# Calculated mean nearest-neighbour distance and formation energy of crystals of space group Cm

The table lists the mean nearest-neighbour distance and formation energy of 14 crystals of space group Cm, calculated with r2SCAN+D3(BJ) in VASP 6.6.1. The column for mean atomic mass is derived from the formula rather than from the calculations.

```
crystal      mean nearest-neighbour distance (Å)  mean atomic mass (u)  formation energy (eV/atom)
Be2Br3Cl                                   2.107                 48.86                       -1.40
TaNbS4                                     2.456                 67.02                       -1.27
HfMoS4                                     2.444                 67.11                       -1.23
TaWMo2S8                                   2.405                 67.76                       -1.09
TaMo3TeS7                                  2.436                 68.40                       -1.00
TaMoSe4                                    2.550                 98.80                       -0.83
HfSn2Se4S2                                 2.619                 88.43                       -0.83
HfPt2TeS5                                  2.435                 95.17                       -0.80
WSeS                                       2.443                 98.29                       -0.80
AlInSe2                                    2.485                 74.94                       -0.76
W2Se3S                                     2.466                106.11                       -0.70
In4Bi2Te8Se                                2.900                131.80                       -0.36
BiSbTeSe2                                  2.910                123.26                       -0.31
Sn2Te3S                                    2.787                108.71                       -0.21
```

On the whole, the mean atomic mass and the mean nearest-neighbour distance rise together: where the mean atomic mass is higher, the mean nearest-neighbour distance is mostly larger too. The trend does not hold everywhere. Compared with TaNbS4, HfPt2TeS5 has a higher mean atomic mass (95.17 u against 67.02 u), but its mean nearest-neighbour distance is smaller (2.435 Å against 2.456 Å). The mean nearest-neighbour distance ranges from 2.107 Å for Be2Br3Cl to 2.910 Å for BiSbTeSe2.